Table of substitution energy, density of states near the Fermi level and distance to the site's neighbours for point defects in crystals that contain nickel

For 15 point defects in crystals that contain nickel I calculated the substitution energy, density of states near the Fermi level and distance to the site's neighbours with PBEsol, using VASP, and collected the results below.

\begin{tabular}{lrrrrr}
\hline
crystal & crystal structure & defect & substitution energy (eV) & DOS within 0.4 eV of the Fermi level (states/eV per atom) & mean distance to neighbours (Å) \\
\hline
Cr2NiO4 & spinel & Sb-doped, cell of 28 atoms & 1.08 & 0.431 & 2.1049 \\
Ni2B & I4/mcm & O-doped, cell of 24 atoms & 1.74 & 0.656 & 2.1994 \\
YNi2Si2 & I4/mmm & Al-doped, cell of 25 atoms & 1.00 & 0.613 & 2.3798 \\
NiPdSi & P-62m & Ge-doped, cell of 27 atoms & 0.86 & 0.279 & 2.4004 \\
NiAs2 & Pnnm & Cu-doped, cell of 24 atoms & 1.17 & 0.389 & 2.4253 \\
NiSbS & P2\_13 & Se-doped, cell of 24 atoms & 0.24 & 0.434 & 2.4667 \\
Ni & fcc & Zn-doped, cell of 27 atoms & -0.45 & 1.472 & 2.4680 \\
CoNi3Si8 & Pm-3m & Au-doped, cell of 24 atoms & 2.59 & 0.256 & 2.4919 \\
Fe2Ni & CdI2 type & Pt-doped, cell of 27 atoms & -0.29 & 1.261 & 2.4973 \\
Al3CoNi2 & P-3m1 & Cu-doped, cell of 36 atoms & 0.49 & 0.525 & 2.5170 \\
Ni2Si & Pnma & Ag-doped, cell of 24 atoms & 1.88 & 0.413 & 2.6042 \\
NiPt & P4/mmm & Pd-doped, cell of 32 atoms & 0.21 & 1.455 & 2.6298 \\
NiPtSi & P-62m & In-doped, cell of 27 atoms & 1.38 & 0.378 & 2.6869 \\
ScNi2 & cubic Laves & Zr-doped, cell of 24 atoms & 0.19 & 0.788 & 2.8585 \\
YNi5 & P6/mmm & Sr-doped, cell of 36 atoms & 2.02 & 1.248 & 3.0359 \\
\hline
\end{tabular}

The largest distance to the site's neighbours belongs to Sr-doped YNi5 (3.0359 Å), the smallest to Sb-doped Cr2NiO4 (2.1049 Å). There is no clear trend linking distance to the site's neighbours to density of states near the Fermi level among these crystals. Look at Pt-doped Fe2Ni and Sr-doped YNi5: density of states near the Fermi level of 1.261 states/eV per atom and 1.248 states/eV per atom, nearly equal, distance to the site's neighbours of 2.4973 Å and 3.0359 Å, clearly not.

The defects are neutral, and their energies refer to atoms exchanged with the pure elements.